### Table of mean nearest-neighbour distance and density: crystals of space group P4/mcc

Calculated with MACE-MPA-0 in MACE 0.3.16, the mean nearest-neighbour distance and density of 9 crystals of space group P4/mcc are listed here.

| crystal | mean nearest-neighbour distance (Å) | density (g/cm³) |
|---|---|---|
| Sr2TiSnO6 | 2.12 | 5.6 |
| Nb4CoSi | 2.58 | 7.9 |
| CoW4P | 2.46 | 16.6 |
| TaCl4 | 2.55 | 3.8 |
| Nb4FeSi | 2.59 | 7.7 |
| La2AlGaO6 | 2.05 | 6.7 |
| Mn4CoP | 2.26 | 7.7 |
| Sr2RuSnO6 | 2.14 | 6.2 |
| SbTe4 | 2.87 | 6.1 |

- At the ends of the density range stand TaCl4, with 3.8 g/cm³, and CoW4P, with 16.6 g/cm³.
- In these data, mean nearest-neighbour distance does not follow density in any clear way.
- Sr2RuSnO6 and SbTe4 match in density (6.2 g/cm³ against 6.1 g/cm³) but not in mean nearest-neighbour distance (2.14 Å against 2.87 Å).